The table lists mean nearest-neighbour distance, maximum atomic spin moment and formation energy for 18 crystals that contain yttrium, all calculated with PBEsol in the unnamed code.

| crystal | mean nearest-neighbour distance (Å) | max. spin moment of an atom (μB) | formation energy (eV/atom) |
|---|---|---|---|
| LaGdY10 (Cm) | 3.491 | 7.240 | 0.011 |
| ErYCu2 (Heusler) | 2.955 | 2.542 | -0.242 |
| Na2CeYSe4 (C2/m) | 2.900 | 0.921 | -1.631 |
| TbYZn4 (P6/mmm) | 2.720 | 5.947 | -0.378 |
| TbYZr2Cu4Ru4 (P3m1) | 2.680 | 5.968 | -0.235 |
| Y2MnCo2Ni (Pmna) | 2.615 | 1.797 | -0.180 |
| YTi2Si2 (P-3m1) | 2.606 | 0.552 | -0.428 |
| Y3Ti5CdSi6 (P31m) | 2.601 | 0.534 | -0.398 |
| YTa3Mn3Ge6 (P6mm) | 2.560 | 2.053 | -0.315 |
| LaYCo4Cu4As4 (Pm) | 2.460 | 0.786 | -0.435 |
| YHfCo11 (Imm2) | 2.376 | 1.619 | -0.116 |
| PrYO2F2 (R3m) | 2.320 | 1.856 | -3.824 |
| SmYO2F2 (R3m) | 2.314 | 4.920 | -3.732 |
| Gd3YCu2O8 (Amm2) | 2.104 | 6.843 | -2.726 |
| LaYV2O6 (P-3m1) | 2.031 | 1.279 | -2.797 |
| Y2CrCoO6 (P-6m2) | 1.966 | 2.232 | -2.450 |
| Y2Mn2O7 (Fd-3m) | 1.965 | 2.452 | -2.696 |
| YFeBC (P4mm) | 1.901 | 1.377 | -0.197 |

Range of maximum atomic spin moment: from 0.534 μB for Y3Ti5CdSi6 up to 7.240 μB for LaGdY10. Sorting by maximum atomic spin moment does not put the mean nearest-neighbour distance in any recognisable order.